## Change in volume per atom, distance to the site's neighbours and substitution energy across bismuth-doped crystals

Each row holds one of 10 bismuth-doped crystals, with its change in volume per atom, distance to the site's neighbours and substitution energy as calculated by rVV10 in the unnamed plane-wave code.

```
crystal,crystal structure,defect,change in volume (%),mean distance to neighbours (Å),substitution energy (eV)
SbTe,P-3m1,"Bi-doped, cell of 48 atoms",0.34,3.20,-0.25
PdSe2,Pa-3,"Bi-doped, cell of 24 atoms",1.64,2.76,-0.14
SnSb2Te4,R-3m,"Bi-doped, cell of 28 atoms",0.47,3.21,0.59
VSe2,CdI2 type,"Bi-doped, cell of 27 atoms",1.65,2.95,1.14
Hf2TeSeS2,P3m1,"Bi-doped, cell of 24 atoms",-0.23,3.11,1.31
Hf2Te3Se,P3m1,"Bi-doped, cell of 24 atoms",-0.40,3.24,1.58
NbSe2,P6_3/mmc,"Bi-doped, cell of 54 atoms",0.46,3.16,1.66
GeSe,Pnma,"Bi-doped, cell of 32 atoms",1.03,2.88,1.72
Ga3Se2S,P3m1,"Bi-doped, cell of 36 atoms",2.52,2.71,2.28
WMo3Te6Se2,P3m1,"Bi-doped, cell of 36 atoms",3.28,3.00,2.81
```

As a rule, though not without exceptions, the change in volume per atom is smaller where the distance to the site's neighbours is larger. Bi-doped SnSb2Te4 and Bi-doped Hf2TeSeS2 run against this tendency: Bi-doped SnSb2Te4 has the larger distance to the site's neighbours (3.21 Å against 3.11 Å), yet its change in volume per atom is larger (0.47 % against -0.23 %). A further exception involves Bi-doped WMo3Te6Se2 and Bi-doped PdSe2. Bi-doped WMo3Te6Se2 has the larger distance to the site's neighbours (3.00 Å against 2.76 Å), but its change in volume per atom is larger (3.28 % against 1.64 %). The 5 crystals that contain tellurium have a mean distance to the site's neighbours of 3.15 Å. The others average 2.89 Å. The table's largest distance to the site's neighbours belongs to Bi-doped Hf2Te3Se (3.24 Å), its smallest to Bi-doped Ga3Se2S (2.71 Å). The data set treats every defect as neutral and takes the pure elements as the source and sink of exchanged atoms.